The data set covers 12 crystals that contain nitrogen. Their mean nearest-neighbour distance and density are computed values, from MACE-MPA-0 calculations run in MACE. Mean atomic masses are included for reference and are derived from the formulae, not from the calculations.

| crystal | structure | mean atomic mass (u) | mean nearest-neighbour distance (Å) | density (g/cm³) |
|---|---|---|---|---|
| Al7GaN8 | Cm | 23.2 | 1.906 | 3.56 |
| Al4Sb3N | P-43m | 60.9 | 2.244 | 4.32 |
| Ti4AlN3 | P6_3/mmc | 32.6 | 2.183 | 4.78 |
| Al3Ga3In2N8 | Pm | 39.5 | 1.945 | 5.34 |
| Ga3InAsPN2 | Cm | 57.2 | 2.127 | 5.40 |
| Ga2InN3 | P3m1 | 49.4 | 1.983 | 6.29 |
| ZrTiMoN3 | Imm2 | 46.2 | 2.142 | 7.16 |
| ZrNb2CN2 | Immm | 52.8 | 2.232 | 7.61 |
| ZrRuN2 | P-6m2 | 55.1 | 2.199 | 8.32 |
| LuN | P4/nmm | 94.5 | 2.250 | 11.48 |
| TaNbN2 | P-6m2 | 75.5 | 2.221 | 11.49 |
| Hf2TaNbN4 | Pmm2 | 85.9 | 2.227 | 12.77 |

Across the set, density ranges from 3.56 g/cm³ for Al7GaN8 to 12.77 g/cm³ for Hf2TaNbN4. There is a broad tendency for a higher mean atomic mass to go with a higher density.

The trend does not hold for Al4Sb3N and ZrTiMoN3. Although Al4Sb3N has the higher mean atomic mass of the two (60.9 u versus 46.2 u), its density of 4.32 g/cm³ is lower than that of ZrTiMoN3 (7.16 g/cm³). Density is mean atomic mass over volume per atom, so the lower density of Al4Sb3N comes from the extra room its atoms take up (23.41 Å³, against 10.72 Å³ for ZrTiMoN3), even though they are heavier. The mean density is 10.62 g/cm³ for the 3 crystals that contain niobium and 6.29 g/cm³ for those that do not.